Crystals of space group P2_13: minimum optical phonon frequency, linear thermal expansion coefficient at 300 K, elastic constant C11 and bulk modulus

The table below lists the minimum optical phonon frequency, linear thermal expansion coefficient at 300 K, elastic constant C11 and bulk modulus of 13 crystals of space group P2_13. All values were calculated with PET-OMAD-S in UPET.

```
crystal  min. optical phonon at Γ (cm⁻¹)  linear thermal expansion at 300 K (×10⁻⁶/K)  C11 (GPa)  bulk modulus (GPa)
FeSi                              198.68                                            8      367.7                 213
CoSi                              186.37                                            9      380.4                 226
ZrSO                              132.07                                            5      199.1                 136
CoSbS                             109.94                                            9      265.8                 127
OsSi                              105.78                                            4      223.5                 199
HfSO                              100.93                                            6      213.5                 142
GaRh                               94.05                                           12      257.1                 177
GaPd                               93.82                                           14      215.3                 143
NiSbS                              88.94                                           11      195.1                 108
PdAsSe                             74.83                                            9      161.2                 103
GaPt                               68.24                                           13      254.4                 181
PtBiSe                             52.78                                           10      154.1                 100
PdBiSe                             47.12                                           11      136.2                  89
```

CoSi had the highest bulk modulus of all the crystals, 226 GPa, whereas the bulk modulus of PdBiSe was the lowest, 89 GPa. Crystals with a higher bulk modulus tended to have a higher elastic constant C11 as well.

This did not hold for OsSi and CoSbS. The bulk modulus of OsSi was higher, 199 GPa against 127 GPa, yet its elastic constant C11 was lower, 223.5 GPa against 265.8 GPa. For the 3 crystals that contain silicon, the mean bulk modulus came to 213 GPa, compared with 131 GPa for all the others.